Using VASP 6.6.1 at the PBE level, the change in volume per atom, distance to the site's neighbours and maximum gap near the Fermi level were computed for 19 point defects in crystals that contain magnesium, and the table below reports them.

```
crystal,crystal structure,defect,change in volume (%),mean distance to neighbours (Å),max. gap near the Fermi level (eV)
MgSiO3,R32,"Ga-doped, cell of 40 atoms",2.204,2.011,4.5
Mg2NbAlO6,R3,"Na-doped, cell of 40 atoms",1.878,2.289,3.7
MgSiN2,Pna2_1,6.25% O,1.533,1.826,3.5
Mg2SeS,P-4m2,"Br-doped, cell of 32 atoms",1.793,2.805,2.5
Mg2SiGeN4,Pc,"Sb-doped, cell of 32 atoms",4.414,2.101,2.2
MgGa2O4,spinel,"Cu-doped, cell of 28 atoms",0.041,2.000,1.8
Mg3ZnTe4,P-43m,"Hg-doped, cell of 32 atoms",0.383,2.872,1.6
Mg2Zn3O5,C2/m,"F-doped, cell of 30 atoms",2.844,2.293,1.4
MgTe,zinc blende,3.7% Sb,1.084,3.061,1.3
MgZnO2,P-4m2,"Sn-doped, cell of 32 atoms",3.328,2.237,1.3
MgZn4O5,I-4m2,20% Cl,17.490,2.582,1.0
KMgAs,P4/nmm,"Al-doped, cell of 24 atoms",0.573,2.660,0.9
MgZn5O6,P3m1,"N-doped, cell of 36 atoms",-0.100,1.955,0.8
MgCdTe2,P3m1,25% In,2.368,2.989,0.7
Mg5ZnSe6,Cmmm,16.7% Br,3.853,2.845,0.7
Rb2Mg2BiSb,P4mm,"Ag-doped, cell of 24 atoms",-0.674,3.017,0.5
Mg3Cd3Te5Se,P3m1,16.7% In,1.562,2.979,0.5
MgZnCdO3,Cmc2_1,8.33% N,0.165,2.079,0.4
SrMg2N2,P-3m1,25% Sb,13.699,2.637,0.3
```

Sorting the table by maximum gap near the Fermi level does not bring the change in volume per atom into any recognisable order. Looking at the change in volume per atom column, MgZn4O5 with 20% Cl stands at the top with 17.490 %, whereas Ag-doped Rb2Mg2BiSb, at −0.674 %, has the smallest change in volume per atom of the table.